This table covers 6 crystals of four elements. For each it gives mean nearest-neighbour distance, band gap and effective hole mass, as calculated with PBE using the unnamed code.

| crystal | structure | mean nearest-neighbour distance (Å) | band gap (eV) | hole mass (mₑ) |
|---|---|---|---|---|
| ZrHfSi2O8 | I-4m2 | 1.72 | 4.676 | 2.371 |
| MgCdSn2O6 | R3 | 2.09 | 1.636 | 2.360 |
| Mg3CdGe4O8 | Pm | 1.93 | 1.392 | 1.879 |
| Li2Ag2SO | Immm | 2.10 | 1.144 | 0.936 |
| Cu3AgSO | R3m | 1.97 | 1.075 | 0.671 |
| Mg4Cu4AsP3 | P-43m | 2.54 | 0.501 | 0.167 |

Here the effective hole mass and the band gap put the crystals in one and the same order. The band gap ranges from 0.501 eV for Mg4Cu4AsP3 to 4.676 eV for ZrHfSi2O8. ZrHfSi2O8 and MgCdSn2O6 nearly match in effective hole mass, at 2.371 mₑ and 2.360 mₑ. They differ clearly in band gap, at 4.676 eV and 1.636 eV.